# Table of net spin moments per atom outside the frozen 4f shells for crystals that contain oxygen

Below are 11 crystals that contain oxygen with their net spin moments per atom outside the frozen 4f shells. The values come from calculations with r2SCAN, run in VASP 6.6.1. All calculations start from structures relaxed with PBE+U. The mean atomic mass comes from the chemical formula, not from the calculations.

```
crystal       structure  net moment per atom, without frozen 4f (μB)  mean atomic mass (u)
LiTb4CrO8          Cmmm                                         0.00                  58.8
Nd8Co4O17            C2                                         0.34                  57.3
BaTbMn2O5        P4/nmm                                         0.00                  54.0
Pr3Mn4PbO12          Pm                                         0.75                  52.1
BaDyMn2O6          Cmmm                                         0.70                  50.6
PrFeO3             Pnma                                         0.00                  49.0
TbCrTeO6          P-31c                                         0.33                  48.3
Nd2Mn3Sb3O14       C2/m                                         0.18                  47.4
DyCo3O6            Cmmm                                         0.00                  43.5
HoV2InO8         P4/nnc                                         0.00                  42.5
Sr4PrMn5O15        C2/m                                         0.64                  40.2
```

PrFeO3 and TbCrTeO6 nearly match in mean atomic mass, at 49.0 u and 48.3 u. They differ clearly in net spin moment per atom outside the frozen 4f shells, at 0.00 μB and 0.33 μB. Knowing the mean atomic mass of a crystal here says little about its net spin moment per atom outside the frozen 4f shells. The table can be split by whether the crystals contain manganese. The 5 that do have a mean net spin moment per atom outside the frozen 4f shells of 0.45 μB. The others have a mean of 0.11 μB.